# Mean nearest-neighbour distance and density for crystals that contain molybdenum

The table lists the mean nearest-neighbour distance and density of 12 crystals that contain molybdenum, calculated with PBEsol in GPAW 26.7.0. Mean atomic mass is derived from composition and is not a calculated result.

| crystal | mean atomic mass (u) | mean nearest-neighbour distance (Å) | density (g/cm³) |
|---|---|---|---|
| W5Mo (C2/m) | 169.2 | 2.7266 | 18.0 |
| HgMo4Pb (C2/m) | 131.9 | 2.7330 | 12.7 |
| PtMo2 (R32) | 129.0 | 2.7480 | 14.2 |
| Ru12WMo3 (Pmm2) | 105.3 | 2.6646 | 12.7 |
| In6FeMo (C2/m) | 105.1 | 2.8792 | 8.9 |
| RhMo (WC type) | 99.4 | 2.7130 | 11.5 |
| WMoGe4 (Cmme) | 95.1 | 2.6698 | 10.6 |
| W3MoSi8 (Cmmm) | 72.7 | 2.5952 | 9.0 |
| CaMo6S8 (R-3) | 58.2 | 2.4210 | 5.4 |
| FeMoB (P-62m) | 54.2 | 2.2209 | 8.8 |
| TiMoS4 (Cmmm) | 45.3 | 2.3517 | 4.1 |
| TiMoB4 (Pmmm) | 31.2 | 1.9492 | 6.1 |

The density ranges from 4.1 g/cm³ for TiMoS4 to 18.0 g/cm³ for W5Mo. Where the density is higher, the mean atomic mass is mostly higher as well. The tendency fails for WMoGe4 compared with In6FeMo: density 10.6 g/cm³ against 8.9 g/cm³, yet mean atomic mass 95.1 u against 105.1 u, so its mean atomic mass is lower despite its higher density. Compared with WMoGe4, In6FeMo has heavier atoms yet a lower density. The cause is its larger volume per atom, 19.6 Å³ against 14.9 Å³. Mean density: 12.6 g/cm³ for the 4 crystals that contain tungsten, 9.0 g/cm³ for the rest.